# Product of resistivity and mean free path and elastic constant C33: values for crystals that contain carbon

The table below gives the product of resistivity and mean free path and elastic constant C33 of 9 crystals that contain carbon, all calculated with r2SCAN in the unnamed code.

```
crystal,resistivity × mean free path (×10⁻¹⁶ Ω m²),C33 (GPa)
NbAlC2 (P-6m2),43.3,480.3
TiMoC (I-4m2),16.6,261.9
Zr2HfC2N (P3m1),16.4,483.5
HfTa2C3 (P-3m1),10.9,573.6
HfTi2CN2 (P-3m1),9.9,488.0
ZrV2C3 (I4/mmm),8.7,535.7
TaNb2C3 (P-3m1),8.1,566.7
WMoC (P3m1),7.9,533.0
HfNbCN (P4/mmm),7.5,564.9
```

Of the crystals listed, HfTa2C3 has the highest elastic constant C33, at 573.6 GPa, and TiMoC the lowest, at 261.9 GPa. On the whole, the product of resistivity and mean free path is smaller where the elastic constant C33 is higher.

The tendency does not hold for HfTa2C3 and WMoC. With an elastic constant C33 of 573.6 GPa, HfTa2C3 exceeds WMoC (533.0 GPa), while its product of resistivity and mean free path of 10.9 ×10⁻¹⁶ Ω m² is larger than the 7.9 ×10⁻¹⁶ Ω m² of WMoC. The elastic constants C33 of NbAlC2 and Zr2HfC2N, 480.3 GPa and 483.5 GPa, are nearly equal, whereas their products of resistivity and mean free path, 43.3 ×10⁻¹⁶ Ω m² and 16.4 ×10⁻¹⁶ Ω m², are distinctly apart.